For 18 point defects in crystals that contain germanium, the distance to the site's neighbours and maximum gap near the Fermi level were computed with LDA using CP2K 2026.2, and the results are given in the table.

```
crystal      crystal structure                                           defect  mean distance to neighbours (Å)  max. gap near the Fermi level (eV)
ScGe2SbTe5                P3m1                                         12.5% Tl                            3.088                                0.27
GeSb2Te2Se2                R3m                       Cl-doped, cell of 28 atoms                            3.034                                0.24
Ge4SnTe4S                  R3m                        I-doped, cell of 30 atoms                            3.013                                0.26
Ge2TeSe                     Cm  11.1% Bi, −1% biaxial strain in the (010) plane                            2.924                                0.33
Mg2Ge             antifluorite                       Sn-doped, cell of 24 atoms                            2.825                                0.27
GeBi4Te7                 P-3m1                        S-doped, cell of 36 atoms                            2.770                                0.30
SiGe6                       Cm                       Sb-doped, cell of 28 atoms                            2.600                                0.27
Si2GeSn                    R3m                        P-doped, cell of 28 atoms                            2.487                                0.30
SiGe                    P2_1/m  25% Ga, −1.2% biaxial strain in the (001) plane                            2.399                                0.28
GeSe2                        –                                  8.33% Al, sheet                            2.388                                0.63
Si3Ge2                    R-3m                        P-doped, cell of 30 atoms                            2.374                                0.43
CdGeO3                     R-3                                         12.5% Sb                            2.360                                1.49
CaGe2O5                    P-1                                           10% Se                            2.348                                2.04
Si7GeSn2                    Cm                                          7.14% B                            2.138                                0.25
GeSnO4                 P-42_1m                       In-doped, cell of 24 atoms                            2.101                                1.35
Si13Ge                      Cm                        B-doped, cell of 28 atoms                            2.043                                0.35
GeO2                  P4_2/mnm                       Se-doped, cell of 48 atoms                            1.985                                1.94
Si7GeC8                    R3m                                          12.5% N                            1.905                                0.65
```

A larger maximum gap near the Fermi level tends to go with a smaller distance to the site's neighbours, although the relation is not strict. Compared with Si7GeSn2 with 7.14% B, Ge2TeSe with 11.1% Bi has a larger maximum gap near the Fermi level (0.33 eV versus 0.25 eV) but a larger distance to the site's neighbours (2.924 Å versus 2.138 Å), contrary to the general pattern. Among these crystals, CaGe2O5 with 10% Se shows the largest maximum gap near the Fermi level (2.04 eV), while Cl-doped GeSb2Te2Se2 shows the smallest (0.24 eV).